Here we compare density, effective electron mass and mean nearest-neighbour distance for 7 crystals of space group Pm. The values come from calculations with PBE, run in VASP. One column is different. The mean atomic mass comes from the formula, not from the calculations.

```
crystal	mean atomic mass (u)	density (g/cm³)	electron mass (mₑ)	mean nearest-neighbour distance (Å)
Ba2ZnCdSe2O2	80	5.4	0.28	2.3713
AlInAsP	62	4.1	0.08	2.4640
Ta3B3N8	49	7.2	1.18	1.7001
Zn3CdO4	47	5.7	0.08	2.0209
Si2GeSn3N8	43	5.1	0.22	1.8444
ZrGe3O8	36	4.0	0.57	1.8223
Li10PNCl4	16	1.6	0.44	2.2632
```

Look at effective electron mass and mean nearest-neighbour distance side by side. A larger effective electron mass usually comes with a smaller mean nearest-neighbour distance. Take Ba2ZnCdSe2O2 and Zn3CdO4. Ba2ZnCdSe2O2 has the larger effective electron mass, 0.28 mₑ against 0.08 mₑ. But its mean nearest-neighbour distance is larger, 2.3713 Å against 2.0209 Å. Look also at Li10PNCl4 and Si2GeSn3N8. With 0.44 mₑ, Li10PNCl4 has the larger effective electron mass of the two, while Si2GeSn3N8 has 0.22 mₑ. In mean nearest-neighbour distance, though, Li10PNCl4 comes out larger, with 2.2632 Å against 1.8444 Å for Si2GeSn3N8. The 3 crystals that contain nitrogen have a mean effective electron mass of 0.61 mₑ. The others average 0.25 mₑ. Measured volumes are usually slightly smaller than those from PBE. This makes the calculated densities slightly too low.